The following data cover 19 point defects in crystals that contain oxygen. For each crystal they give the maximum atomic spin moment and maximum gap near the Fermi level, calculated with optB88-vdW in SIESTA. The crystal structures were relaxed beforehand with PBEsol.

```
crystal     crystal structure                                      defect  max. spin moment of an atom (μB)  max. gap near the Fermi level (eV)
ScGa2InO6                  R3                  Cd-doped, cell of 40 atoms                              0.11                                 2.3
BaO2                   I4/mmm                Ba vacancy, cell of 23 atoms                              0.19                                 2.3
Sc2ZnSiO6              P2_1/c         Si-on-Zn antisite, cell of 40 atoms                              0.24                                 4.4
BaNiO3                 P6_3mc                  Au-doped, cell of 30 atoms                              0.32                                 0.9
MgZnO2                   P3m1  Mg vacancy (site 3 of 3), cell of 35 atoms                              0.38                                 2.0
AlGaO3                    R3c                Ga vacancy, cell of 39 atoms                              0.43                                 3.7
AlIn3O6                    R3  In vacancy (site 3 of 3), cell of 39 atoms                              0.45                                 1.7
Mg4ZnO5                  R-3m                  Au-doped, cell of 40 atoms                              0.47                                 0.9
MgO                 rock salt                   P-doped, cell of 32 atoms                              0.48                                 3.0
MgZn2O3                    Cm                  Cu-doped, cell of 36 atoms                              0.57                                 1.0
SrTiO3       cubic perovskite                   N-doped, cell of 40 atoms                              0.60                                 1.3
Ba3ZrTi2O9               Cmm2                   N-doped, cell of 30 atoms                              0.63                                 1.1
YScTa2O8                   P2                   W-doped, cell of 24 atoms                              0.64                                 3.2
Mg6ZnO7                  R-3m                                     4.76% N                              0.69                                 2.9
ZnSnBi2O6                  R3                  Ti-doped, cell of 40 atoms                              0.76                                 2.5
GeO2                   P3_121                                     5.56% N                              0.78                                 1.4
SiO2                       P1                   N-doped, cell of 24 atoms                              0.82                                 4.4
YNbO4                    P2/c                Nb vacancy, cell of 23 atoms                              0.91                                 2.1
NbGa2SbO8                  Cm  Ga vacancy (site 2 of 2), cell of 35 atoms                              0.93                                 2.0
```

Of the crystals listed, the Ga vacancy in NbGa2SbO8 has the largest maximum atomic spin moment, at 0.93 μB. The smallest maximum atomic spin moment belongs to Cd-doped ScGa2InO6, at 0.11 μB. No systematic trend links the maximum atomic spin moment to the maximum gap near the Fermi level in this set. Averaged over the 3 crystals that contain scandium, the maximum atomic spin moment is 0.33 μB. For the rest of the table the mean is 0.59 μB. The maximum atomic spin moment is almost identical for N-doped Ba3ZrTi2O9 (0.63 μB) and W-doped YScTa2O8 (0.64 μB). The maximum gap near the Fermi level, by contrast, is 1.1 eV for N-doped Ba3ZrTi2O9 and 3.2 eV for W-doped YScTa2O8.